The band gap, electron affinity and ionisation energy of 7 films with (001) faces were computed with PBE0@PBE. GPAW 26.7.0 was used for all runs, and the table shows the results. Before these calculations, the structures had been relaxed with PBE.

```
crystal,crystal structure,film,band gap (eV),electron affinity (eV),ionisation energy (eV)
SnS2(001),Fd-3m,5.3 Å,2.8,4.2,7.0
RuTe2(001),Pa-3,9.7 Å,1.7,4.0,5.7
PbS(001),rock salt,6.0 Å,2.9,2.4,5.3
ZrHfO4(001),P2_1/c,10.8 Å,6.1,2.0,8.1
MgF2(001),rutile,7.7 Å,8.8,1.2,10.1
KClO4(001),Pnma,11.2 Å,8.2,0.9,9.1
Li2CO3(001),C2/c,5.8 Å,7.4,0.5,7.8
```

In general, a larger band gap goes with a smaller electron affinity. An exception to the trend: MgF2(001) has a larger band gap than Li2CO3(001) (8.8 eV against 7.4 eV), but a larger electron affinity (1.2 eV against 0.5 eV).

At the top of the range in electron affinity is SnS2(001), with 4.2 eV. At the bottom is Li2CO3(001), with 0.5 eV. The 3 crystals that contain oxygen have a mean electron affinity of 1.1 eV. The others have a mean of 3.0 eV.